We calculated the volume per atom and density of 11 elemental crystals with PBE+SOC, using the unnamed code, and the results are listed below.

```
crystal  structure  volume per atom (Å³)  density (g/cm³)
Pt             bcc                  15.8            20.44
W              fcc                  16.5            18.51
Hf             fcc                  22.5            13.17
Pb             fcc                  32.1            10.73
Bi             fcc                  32.9            10.56
Lu             fcc                  28.7            10.13
Mn             fcc                  10.7             8.49
Sb             fcc                  27.6             7.33
Te             hcp                  31.8             6.67
Ga             bcc                  19.2             6.02
C         P6_3/mmc                   5.7             3.49
```

Bi comes out on top in volume per atom, at 32.9 Å³, while C sits at the bottom with 5.7 Å³. Sorting by density does not bring any clear order into volume per atom for this set. To get the density, divide the mean atomic mass by the volume per atom. If the mass is in u and the volume in Å³, a factor of 1.6605 converts the result to g/cm³.